Crystals of space group P6/mmm that contain silicon: lattice parameter a, minimum optical phonon frequency and formation energy

I calculated the lattice parameter a, minimum optical phonon frequency and formation energy of 7 crystals of space group P6/mmm that contain silicon with MACE-MPA-0, running MACE, and set out the values in the table below. Note that only the mean atomic mass is not calculated here: it is determined by the formula.

| crystal | a (Å) | min. optical phonon at Γ (cm⁻¹) | formation energy (eV/atom) | mean atomic mass (u) |
|---|---|---|---|---|
| BaZrIr6Si4 | 5.5992 | −78.45 | −0.62 | 124.5 |
| BaTiIr6Si4 | 5.5945 | −124.93 | −0.47 | 120.9 |
| BaHfIr6Si4 | 5.5723 | −72.91 | −0.57 | 131.8 |
| BaNbIr6Si4 | 5.5698 | −97.69 | −0.38 | 124.7 |
| CaZrIr6Si4 | 5.5309 | −107.18 | −0.72 | 116.4 |
| Ni6MoSi6 | 4.8176 | −53.82 | −0.47 | 47.4 |
| SrSi2 | 4.1764 | −88.47 | −0.32 | 47.9 |

- For these crystals, minimum optical phonon frequency and lattice parameter a seem to vary independently of one another.
- The highest minimum optical phonon frequency in the table belongs to Ni6MoSi6 and the lowest to BaTiIr6Si4.
- A steady rise of the minimum optical phonon frequency appears in the series BaTiIr6Si4 −124.93 cm⁻¹, BaZrIr6Si4 −78.45 cm⁻¹, BaHfIr6Si4 −72.91 cm⁻¹, in which only one element changes, moving down a group.

Following common practice, I write imaginary phonon frequencies with a minus sign. Whenever the table contains such a value, the structure cannot be stable in this arrangement. I should add that these calculations say nothing about whether each of these crystals can actually be made. Some are known only from calculations.